Using UPET at the PET-OMAD-S level, we obtain the maximum zone-centre phonon frequency without LO shift and volume per atom for 7 crystals that contain sulfur. The table below summarizes them.

| crystal | structure | max. phonon at Γ, no LO shift (cm⁻¹) | volume per atom (Å³) |
|---|---|---|---|
| AuCSN | R3m | 2165 | 20.7 |
| ScRh6C2S2 | Pm | 703 | 13.1 |
| VCu3S4 | I-42m | 432 | 17.2 |
| Ti2GeSnS6 | P4/mmm | 428 | 20.2 |
| Ba2CaReS6 | I4/m | 422 | 23.9 |
| ZnAg2SnS4 | I-42m | 329 | 22.3 |
| ZnPbS2 | P-4m2 | 282 | 25.8 |

Crystals with a larger volume per atom mostly have a lower maximum zone-centre phonon frequency without LO shift. AuCSN and VCu3S4 depart from the trend. With a volume per atom of 20.7 Å³, AuCSN exceeds VCu3S4 (17.2 Å³), yet the maximum zone-centre phonon frequency without LO shift of AuCSN, 2165 cm⁻¹, is higher than that of VCu3S4, 432 cm⁻¹. Among these crystals, ZnPbS2 has the largest volume per atom, 25.8 Å³, and ScRh6C2S2 the smallest, 13.1 Å³.